**Band gaps of crystals of space group Fd-3m**

What follows is a table of band gaps for 12 crystals of space group Fd-3m, computed with PBE in GPAW. Before these runs, all structures were relaxed with PBEsol. Mean atomic masses are taken from the formulas rather than calculated.

```
crystal   mean atomic mass (u)  band gap (eV)
HfTe2                   144.56          0.000
Pb2SeS                  131.36          0.291
SnTe2                   124.64          0.000
Pt3S4                   101.93          0.000
Sn2Bi2O7                 69.76          2.715
SnS2                     60.94          1.169
NaTa2O6                  53.43          0.000
La2Ti2O7                 44.14          2.921
Y2Ti2O7                  35.05          2.902
GeO2                     34.88          2.864
LiGaO2                   27.17          4.066
Si3N4                    20.04          3.396
```

Splitting the table, the 6 crystals that contain oxygen average 2.578 eV in band gap, and the others 0.809 eV. In general, a higher mean atomic mass goes with a smaller band gap in this table. Not every crystal follows the trend. For Pb2SeS the mean atomic mass is 131.36 u, higher than the 53.43 u of NaTa2O6, and still its band gap (0.291 eV) is larger than that of NaTa2O6 (0.000 eV). There is also a mismatch between La2Ti2O7 and GeO2. With 44.14 u, La2Ti2O7 has a higher mean atomic mass than GeO2 at 34.88 u, and still the band gap of La2Ti2O7, 2.921 eV, is larger than the 2.864 eV found for GeO2.